Computed maximum gap near the Fermi level and maximum atomic spin moment of point defects in crystals that contain oxygen

Listed below are 17 point defects in crystals that contain oxygen. For each, the maximum gap near the Fermi level and maximum atomic spin moment were calculated with WC, using GPAW 26.7.0. Atomic positions and cells were relaxed beforehand with r2SCAN.

```json
[
  {"crystal": "Sc2TaNbO8", "crystal structure": "P2", "defect": "Cd-doped, cell of 24 atoms", "max. gap near the Fermi level (eV)": 3.6, "max. spin moment of an atom (μB)": 0.088},
  {"crystal": "Sn2O3", "crystal structure": "–", "defect": "Sb-doped, sheet, cell of 30 atoms", "max. gap near the Fermi level (eV)": 1.1, "max. spin moment of an atom (μB)": 0.190},
  {"crystal": "YAsO4", "crystal structure": "I4_1/a", "defect": "Hf-doped, cell of 24 atoms", "max. gap near the Fermi level (eV)": 1.8, "max. spin moment of an atom (μB)": 0.234},
  {"crystal": "NaReO4", "crystal structure": "I4_1/a", "defect": "12.5% N", "max. gap near the Fermi level (eV)": 2.2, "max. spin moment of an atom (μB)": 0.249},
  {"crystal": "ScTaO4", "crystal structure": "P2_1", "defect": "12.5% N", "max. gap near the Fermi level (eV)": 1.9, "max. spin moment of an atom (μB)": 0.250},
  {"crystal": "YNbO4", "crystal structure": "C2/c", "defect": "12.5% N", "max. gap near the Fermi level (eV)": 2.2, "max. spin moment of an atom (μB)": 0.253},
  {"crystal": "Rb3NbO8", "crystal structure": "I-42m", "defect": "P-doped, cell of 24 atoms", "max. gap near the Fermi level (eV)": 0.9, "max. spin moment of an atom (μB)": 0.257},
  {"crystal": "WSnO4", "crystal structure": "P2_13", "defect": "In-doped, cell of 24 atoms", "max. gap near the Fermi level (eV)": 1.7, "max. spin moment of an atom (μB)": 0.282},
  {"crystal": "ZrO2", "crystal structure": "Pca2_1", "defect": "25% Cd", "max. gap near the Fermi level (eV)": 3.1, "max. spin moment of an atom (μB)": 0.328},
  {"crystal": "HfO2", "crystal structure": "Pca2_1", "defect": "Mg-doped, cell of 24 atoms", "max. gap near the Fermi level (eV)": 4.0, "max. spin moment of an atom (μB)": 0.344},
  {"crystal": "NaIO2F2", "crystal structure": "Cmcm", "defect": "Hg-doped, cell of 24 atoms", "max. gap near the Fermi level (eV)": 2.3, "max. spin moment of an atom (μB)": 0.373},
  {"crystal": "YTaSi2O8", "crystal structure": "I-4", "defect": "Si vacancy (site 1 of 2), cell of 23 atoms", "max. gap near the Fermi level (eV)": 2.6, "max. spin moment of an atom (μB)": 0.430},
  {"crystal": "SiO2", "crystal structure": "I-42d", "defect": "Si vacancy, cell of 23 atoms", "max. gap near the Fermi level (eV)": 4.7, "max. spin moment of an atom (μB)": 0.508},
  {"crystal": "MgMoO4", "crystal structure": "P2/c", "defect": "12.5% P", "max. gap near the Fermi level (eV)": 1.0, "max. spin moment of an atom (μB)": 0.629},
  {"crystal": "LiIO3", "crystal structure": "P6_3", "defect": "Co-doped, cell of 30 atoms", "max. gap near the Fermi level (eV)": 2.1, "max. spin moment of an atom (μB)": 1.848},
  {"crystal": "CoH4Cl2O2", "crystal structure": "C2/m", "defect": "Ni-doped, cell of 36 atoms", "max. gap near the Fermi level (eV)": 0.4, "max. spin moment of an atom (μB)": 2.495},
  {"crystal": "LiCrO2", "crystal structure": "R-3m", "defect": "P-doped, cell of 28 atoms", "max. gap near the Fermi level (eV)": 0.3, "max. spin moment of an atom (μB)": 2.677}
]
```

No clear link between the maximum gap near the Fermi level and the maximum atomic spin moment appears in these data. The largest value of the maximum atomic spin moment is 2.677 μB, for P-doped LiCrO2. The smallest is 0.088 μB, for Cd-doped Sc2TaNbO8.